## How point defects in crystals that contain selenium compare in maximum shift of a host atom, outward shift of the neighbours and defect formation energy

What follows are the calculated maximum shift of a host atom, outward shift of the neighbours and defect formation energy of 16 point defects in crystals that contain selenium. The method was SevenNet-l3i5, and the program was SevenNet 0.13.0.

```
crystal       crystal structure                                                                             defect  max. shift of a host atom (Å)  mean outward shift of neighbours (Å)  defect formation energy (eV)
Sc2Te2Se                      –                                                Te vacancy, sheet, cell of 34 atoms                          0.294                                 0.294                          1.54
Li2Se                      Immm              Se vacancy, +0.5% biaxial strain in the (110) plane, cell of 23 atoms                          0.235                                 0.233                          0.50
SnSe2                         –                                                Sn vacancy, sheet, cell of 35 atoms                          0.129                                 0.129                          3.83
ZnGaAgSe3                    Cm                                                Se-on-Ag antisite, cell of 36 atoms                          0.329                                 0.120                          1.06
Sb2TeSe2                      –                                                Se vacancy, sheet, cell of 34 atoms                          0.224                                 0.106                          0.66
Bi2Te2Se                      –                                         Bi-on-Se antisite, sheet, cell of 35 atoms                          0.139                                 0.084                          1.47
Zn3Be2SeS4                  R3m                                   Se-on-S antisite (site 2 of 4), cell of 40 atoms                          0.103                                 0.081                          0.52
Mg4TeSeS2                  P3m1                                Mg vacancy (next to 3 S and 1 Se), cell of 31 atoms                          0.122                                 0.076                          4.43
GeSb2Te2Se2                R-3m                                                Ge-on-Se antisite, cell of 28 atoms                          0.574                                 0.035                          0.42
Pb2TeSe                      Cm                                         Pb vacancy (site 6 of 6), cell of 23 atoms                          0.349                                 0.011                          1.31
Al2In2Te3Se3                  –                           Te-on-In antisite (5-fold site), sheet, cell of 20 atoms                          0.293                                 0.004                          1.09
TaCu3Se4                  P-43m                                                       Ta vacancy, cell of 31 atoms                          0.149                                 0.001                          4.79
WTeSe                         –                                                Se vacancy, sheet, cell of 35 atoms                          0.125                                 0.001                          2.42
ZrHfSe4                       –                                         Hf-on-Zr antisite, sheet, cell of 36 atoms                          0.024                                −0.023                         −0.06
InAgSe2O8                  C2/m                                          O vacancy (site 1 of 3), cell of 35 atoms                          0.543                                −0.147                          0.66
Cd4Te3Se                    R3m  Cd vacancy (site 1 of 2), −3% biaxial strain in the (111) plane, cell of 31 atoms                          0.355                                −0.315                          0.89
```

In this table, the defect formation energy and the outward shift of the neighbours show no clear relation. At the top of the outward shift of the neighbours scale sits the Te vacancy in Sc2Te2Se, with 0.294 Å. At the bottom sits the Cd vacancy in Cd4Te3Se, with −0.315 Å.